Density of states near the Fermi level and maximum shift of a host atom in a set of carbon interstitials

I calculated the density of states near the Fermi level and maximum shift of a host atom of 17 carbon interstitials with PBEsol in the unnamed plane-wave code and list the results in the table below.

<table>
<tr><th>crystal</th><th>crystal structure</th><th>defect</th><th>DOS within 0.4 eV of the Fermi level (states/eV per atom)</th><th>max. shift of a host atom (Å)</th></tr>
<tr><td>Fe2CoNiB2</td><td>Fmm2</td><td>C interstitial, cell of 37 atoms</td><td>0.955</td><td>0.428</td></tr>
<tr><td>PaN</td><td>rock salt</td><td>C interstitial, cell of 33 atoms</td><td>0.882</td><td>0.640</td></tr>
<tr><td>LaIr3</td><td>R-3m</td><td>C interstitial, cell of 37 atoms</td><td>0.833</td><td>0.336</td></tr>
<tr><td>IrMo</td><td>R-3m</td><td>C interstitial, cell of 33 atoms</td><td>0.824</td><td>0.124</td></tr>
<tr><td>TiMo6</td><td>C2/m</td><td>C interstitial, cell of 29 atoms</td><td>0.616</td><td>0.367</td></tr>
<tr><td>Zr3C2</td><td>R-3c</td><td>C interstitial, cell of 31 atoms</td><td>0.504</td><td>0.120</td></tr>
<tr><td>Ti7WC4</td><td>R3m</td><td>C interstitial, cell of 25 atoms</td><td>0.495</td><td>0.052</td></tr>
<tr><td>Sc3AuRu2</td><td>P4/mmm</td><td>C interstitial, cell of 25 atoms</td><td>0.480</td><td>0.209</td></tr>
<tr><td>In5Ag2</td><td>C2/m</td><td>C interstitial, cell of 29 atoms</td><td>0.390</td><td>0.197</td></tr>
<tr><td>Ca4In2N</td><td>I4_1/amd</td><td>C interstitial, cell of 29 atoms</td><td>0.374</td><td>0.787</td></tr>
<tr><td>LiMnAs</td><td>P4/nmm</td><td>C interstitial, cell of 25 atoms</td><td>0.319</td><td>0.310</td></tr>
<tr><td>Al4CuPt</td><td>R-3m</td><td>C interstitial, cell of 25 atoms</td><td>0.316</td><td>0.586</td></tr>
<tr><td>NiSi2</td><td>I4/mcm</td><td>C interstitial, +0.8% biaxial strain in the (001) plane, cell of 25 atoms</td><td>0.312</td><td>0.358</td></tr>
<tr><td>HfN</td><td>rock salt</td><td>C interstitial, cell of 33 atoms</td><td>0.271</td><td>1.397</td></tr>
<tr><td>Ti4C3N</td><td>Pm-3m</td><td>C interstitial, cell of 33 atoms</td><td>0.257</td><td>0.421</td></tr>
<tr><td>CoNi2Si6</td><td>Immm</td><td>C interstitial, cell of 37 atoms</td><td>0.207</td><td>0.626</td></tr>
<tr><td>W3MoSi8</td><td>P2/m</td><td>C interstitial, cell of 25 atoms</td><td>0.164</td><td>0.258</td></tr>
</table>

I find no clear relation between the density of states near the Fermi level and the maximum shift of a host atom in this set.